The table lists the electron affinity, minimum direct gap and ionisation energy of 16 films that contain potassium, calculated with PBE0@PBE in GPAW 26.7.0. The calculations start from structures previously relaxed with PBEsol.

\begin{tabular}{lrrrrr}
\hline
crystal & crystal structure & film & electron affinity (eV) & minimum direct gap (eV) & ionisation energy (eV) \\
\hline
KCl(001) & rock salt & 15.6 Å & 0.614 & 7.051 & 7.7 \\
Rb2K3Cl5(010) & C2/m & 8.0 Å & 0.700 & 6.166 & 6.9 \\
RbKCl2(11-20) & R-3m & 9.0 Å & 0.848 & 6.346 & 7.2 \\
K2SiF6(110) & Fm-3m & 8.6 Å & 0.903 & 9.655 & 10.6 \\
KMgSb(10-10) & P6\_3mc & 8.3 Å & 1.365 & 1.958 & 3.3 \\
KBrO3(11-20) & – & 12 Å, O at the surface & 1.638 & 6.299 & 7.9 \\
CsK3Tl2Br6(11-20) & – & 7 Å, Tl at the surface & 1.673 & 5.120 & 6.8 \\
K2PtH4(100) & I4/mmm & 14.2 Å & 1.897 & 4.541 & 6.4 \\
KAgSiO3(001) & C2/c & 7.5 Å & 2.124 & 4.689 & 6.7 \\
K4ZnAs2(11-20) & R-3m & 8.5 Å & 2.158 & 1.480 & 3.6 \\
KSnAs(10-10) & – & 7 Å, As at the surface & 2.271 & 1.735 & 3.8 \\
K2SBr2O5(11-20) & – & 12 Å, S at the surface & 2.473 & 5.301 & 7.6 \\
K2Sn2SbAs(10-10) & – & 7 Å, Sb at the surface & 2.556 & 1.610 & 4.0 \\
K2S3(100) & Cmc2\_1 & 10.7 Å & 2.561 & 3.247 & 5.8 \\
K2SeBr2O5(11-20) & – & 12 Å, Se at the surface & 2.770 & 4.194 & 6.9 \\
K2PtCl6(110) & Fm-3m & 3.4 Å & 3.847 & 4.488 & 8.3 \\
\hline
\end{tabular}

The minimum direct gap mostly increases together with the ionisation energy. The trend does not hold for K2PtCl6(110) and Rb2K3Cl5(010). Although the ionisation energy of K2PtCl6(110) is higher (8.3 eV compared with 6.9 eV), its minimum direct gap is smaller, at 4.488 eV against 6.166 eV. A further exception involves K2SeBr2O5(11-20) and KAgSiO3(001): K2SeBr2O5(11-20) has the higher ionisation energy (6.9 eV against 6.7 eV for KAgSiO3(001)), while its minimum direct gap (4.194 eV) is smaller than that of KAgSiO3(001) (4.689 eV). The mean minimum direct gap is 1.608 eV among the 3 crystals that contain arsenic and 5.312 eV among the rest.